### Calculated minimum direct gaps of crystals that contain oxygen

For 11 crystals that contain oxygen, the table gives the minimum direct gaps as HSE06@PBE calculations in GPAW 26.7.0 yield them. The structures we use had previously been relaxed with a different method, r2SCAN+D3(BJ). Unlike the other columns, the mean atomic mass needs no calculation, since the formula fixes it.

| crystal | structure | mean atomic mass (u) | minimum direct gap (eV) |
|---|---|---|---|
| Hg2SO4 | P2/c | 71.03 | 4.072 |
| MgSn5O6 | P4mm | 59.49 | 2.012 |
| TeH2O3 | P1 | 29.60 | 5.169 |
| BiBrO | P4/nmm | 101.63 | 3.302 |
| Na2Bi2SO3 | Imm2 | 68.00 | 2.225 |
| Bi2Se2O | P4/nmm | 118.38 | 0.996 |
| HO | P4_12_12 | 8.50 | 7.023 |
| TeSeO6 | C2 | 37.82 | 4.130 |
| BiIO | Pnma | 117.29 | 2.946 |
| H2O | I4_1/amd | 6.00 | 7.812 |
| BiBrO | Pnma | 101.63 | 3.811 |

A higher mean atomic mass usually goes with a smaller minimum direct gap, although the trend is not strict. Compare BiBrO (Pnma) with MgSn5O6: the mean atomic mass of BiBrO (Pnma), 101.63 u, exceeds that of MgSn5O6, 59.49 u, yet the minimum direct gap of BiBrO (Pnma), 3.811 eV, is larger than the 2.012 eV of MgSn5O6. Averaged over the 3 crystals that contain hydrogen, the minimum direct gap comes to 6.668 eV, compared with 2.937 eV for the rest.